### Volume per atom and lattice parameter c for crystals of space group I4mm

For 7 crystals of space group I4mm, the volume per atom and lattice parameter c were calculated with revPBE in GPAW 26.7.0. The values are given below.

| crystal | volume per atom (Å³) | c (Å) |
|---|---|---|
| ScAlGaN3 | 10.2 | 12.81 |
| WSiC | 12.5 | 8.66 |
| WSiGe | 14.7 | 8.11 |
| HfWSi | 17.1 | 9.12 |
| LaAl3Ni | 19.8 | 10.60 |
| LaAl3Cu | 20.2 | 10.83 |
| LaAl3Au | 21.5 | 11.06 |

The volume per atom ranges from 10.2 Å³ for ScAlGaN3 to 21.5 Å³ for LaAl3Au. The lattice parameter c is of no clear help in judging the volume per atom for these crystals.